**Calculated distance to the site's neighbours and change in volume per atom of point defects in crystals that contain arsenic**

This brief records the distance to the site's neighbours and change in volume per atom calculated for 10 point defects in crystals that contain arsenic. All values came from r2SCAN+D3(BJ) calculations run in the unnamed plane-wave code.

```
crystal	crystal structure	defect	mean distance to neighbours (Å)	change in volume (%)
GaB5As6	Cm	Si-doped, cell of 36 atoms	2.04	-0.7
As2Te3	R-3m	Si-doped, cell of 35 atoms	2.81	-0.7
Al6SbAs5	P3m1	Si-doped, cell of 48 atoms	2.42	-0.4
Sb2AsS2	C2/m	In-doped, cell of 30 atoms	2.61	-0.2
Nb6AsP5	C2	Ti-doped, cell of 60 atoms	2.52	-0.1
As2S3	C2/m	C-doped, cell of 30 atoms	2.41	-0.1
Al2AsP	P3m1	Se-doped, cell of 48 atoms	2.53	0.2
Ga2SbAs	Pmm2	8.33% Sn	2.60	0.9
Ga2AgAsSe2	I-4m2	Ge-doped, cell of 30 atoms	2.51	0.9
AlIn5As6	Cm	Se-doped, cell of 36 atoms	2.68	1.1
```

Sorting by the distance to the site's neighbours did not bring the change in volume per atom into any clear order here. For Ti-doped Nb6AsP5 the distance to the site's neighbours was 2.52 Å and the change in volume per atom -0.1 %. For Ge-doped Ga2AgAsSe2 the distance to the site's neighbours was close, at 2.51 Å, but the change in volume per atom was 0.9 %.